**The volume per atom, net spin moment per atom and formation energy of crystals that contain niobium**

Listed below are 10 crystals that contain niobium together with their volume per atom, net spin moment per atom and formation energy, as calculated in VASP 6.6.1 at the PBE level.

| crystal | structure | volume per atom (Å³) | net moment per atom (μB) | formation energy (eV/atom) |
|---|---|---|---|---|
| Nb4FeSi | P4/mcc | 16.1 | 0.0 | -0.31 |
| Nb2CrP | C2 | 15.1 | 0.0 | -0.44 |
| Ba2NbFeO6 | P4/mmm | 13.8 | 0.4 | -2.50 |
| Sr2NbVO6 | P4/mmm | 12.7 | 0.2 | -2.84 |
| Nb6Ni16Si7 | Fm-3m | 12.3 | 0.0 | -0.59 |
| Nb3VO8 | Cmmm | 11.6 | 0.3 | -2.56 |
| Nb2FeC2 | P4/mbm | 10.9 | 0.0 | -0.01 |
| HfTi2NbO8 | P-4m2 | 10.6 | 0.1 | -2.93 |
| Nb4VN5 | I4/mmm | 10.5 | 0.1 | -0.99 |
| Nb3Ni4B7 | Cmcm | 9.5 | 0.0 | -0.56 |

Of the crystals listed, Nb2FeC2 has the highest formation energy (-0.01 eV/atom) and HfTi2NbO8 the lowest (-2.93 eV/atom). There is a tendency, rather than a strict rule, for a larger net spin moment per atom to accompany a lower formation energy. Compare Ba2NbFeO6 with HfTi2NbO8. The net spin moment per atom is 0.4 μB for Ba2NbFeO6 and 0.1 μB for HfTi2NbO8, so Ba2NbFeO6 has the larger net spin moment per atom, but its formation energy is higher: -2.50 eV/atom against -2.93 eV/atom. If we separate out the 4 crystals that contain oxygen, their mean formation energy comes to -2.71 eV/atom, compared with -0.48 eV/atom for the rest.

With PBE, volumes tend to come out slightly too large, which makes densities slightly too low.